This table holds density and volume per atom for 16 crystals that contain cobalt. The values come from PBE calculations in VASP.

\begin{tabular}{lrrr}
\hline
crystal & structure & density (g/cm³) & volume per atom (Å³) \\
\hline
CoCu3Au2 & P2/m & 12.8 & 13.9 \\
Ta2Co9W & P-3m1 & 12.6 & 11.8 \\
Co5Ir & Amm2 & 11.6 & 11.6 \\
ZrInCoAu & P4mm & 10.5 & 18.2 \\
In2Co2AgAu & P-6m2 & 10.5 & 17.3 \\
Ta3Co2NiSi3 & P3m1 & 9.8 & 15.2 \\
Fe3Co2Pd & P-3m1 & 8.7 & 12.4 \\
Mn2CoCuGeSn & P-6m2 & 8.3 & 14.2 \\
MnFe4CoNi2 & P4/mmm & 8.1 & 11.6 \\
Co3Ni5B4 & Amm2 & 8.1 & 8.7 \\
ZnCo3C & Pm-3m & 8.1 & 10.4 \\
CoNi2Ge6 & P-3m1 & 7.2 & 15.6 \\
La4Mn2FeCoSn4 & I-42m & 6.9 & 25.3 \\
Ga2CoO4 & spinel & 5.8 & 10.8 \\
ScCo2CuS4 & P4/mmm & 4.7 & 15.6 \\
CoF2 & rutile & 4.5 & 12.0 \\
\hline
\end{tabular}

Volume per atom and density show no clear relation in this table. The workflow computes density as the mean atomic mass in u divided by the volume per atom in Å³, multiplied by 1.6605 to obtain g/cm³. The density is highest for CoCu3Au2 (12.8 g/cm³) and lowest for CoF2 (4.5 g/cm³). The density averages 11.3 g/cm³ over the 3 crystals that contain gold and 8.0 g/cm³ over all others. For Ta2Co9W and CoF2, the volume per atom is close (11.8 Å³, 12.0 Å³), while the density is not (12.6 g/cm³, 4.5 g/cm³).

Volumes from PBE tend to be slightly above measured ones, which makes the densities slightly too low.